I used the unnamed code with r2SCAN to calculate the change in volume per atom and maximum atomic spin moment for 6 molybdenum-doped crystals. The table gives the values I obtained.

```
crystal  crystal structure                      defect  change in volume (%)  max. spin moment of an atom (μB)
WSi2                I4/mmm  Mo-doped, cell of 27 atoms                   2.0                              0.92
FeCo             CsCl type  Mo-doped, cell of 32 atoms                   1.2                              3.10
TiO2                rutile  Mo-doped, cell of 48 atoms                   0.7                              0.91
Au                     fcc  Mo-doped, cell of 27 atoms                   0.2                              2.61
RbReO4              I4_1/a  Mo-doped, cell of 48 atoms                   0.1                              0.23
InSb           zinc blende  Mo-doped, cell of 32 atoms                  -1.0                              0.84
```

The maximum atomic spin moment ranges from 0.23 μB for Mo-doped RbReO4 to 3.10 μB for Mo-doped FeCo. In general I found that a larger maximum atomic spin moment goes together with a larger change in volume per atom, but not in every case. I noticed at least one case that does not fit. With 3.10 μB, the maximum atomic spin moment of Mo-doped FeCo is larger than the 0.92 μB of Mo-doped WSi2, but the change in volume per atom of Mo-doped FeCo is smaller, at 1.2 % against 2.0 %. I found that Mo-doped WSi2 and Mo-doped TiO2 are very close in maximum atomic spin moment, with 0.92 μB and 0.91 μB, while the change in volume per atom is 2.0 % for the first and 0.7 % for the second.